Calculated minimum direct gap and density for crystals of two elements

I ran HSE06 calculations in the unnamed code for 13 crystals of two elements, and the table gives their minimum direct gap and density.

| crystal | structure | minimum direct gap (eV) | density (g/cm³) |
|---|---|---|---|
| Ga2Ru | Fddd | 1.54 | 9.546 |
| CdO | R3m | 1.07 | 6.531 |
| SnTe | R3m | 0.51 | 6.230 |
| Cu2O | Pn-3m | 1.96 | 6.055 |
| GeTe | R3m | 1.03 | 6.028 |
| YN | rock salt | 1.54 | 5.876 |
| TeO2 | P4_12_12 | 4.20 | 5.750 |
| ZnTe | P6_3mc | 2.17 | 5.522 |
| ZnTe | R3m | 2.17 | 5.520 |
| BaO | P6_3/mmc | 3.51 | 5.161 |
| GeS2 | I-42d | 3.88 | 3.068 |
| SrS3 | Aea2 | 2.13 | 2.999 |
| SrN6 | Fddd | 5.01 | 2.675 |

The highest density in the table belongs to Ga2Ru (9.546 g/cm³), the lowest to SrN6 (2.675 g/cm³). Crystals with a higher density mostly have a smaller minimum direct gap. TeO2 does not follow this: its density is higher than that of SrS3 (5.750 g/cm³ against 2.999 g/cm³), yet its minimum direct gap is larger (4.20 eV against 2.13 eV).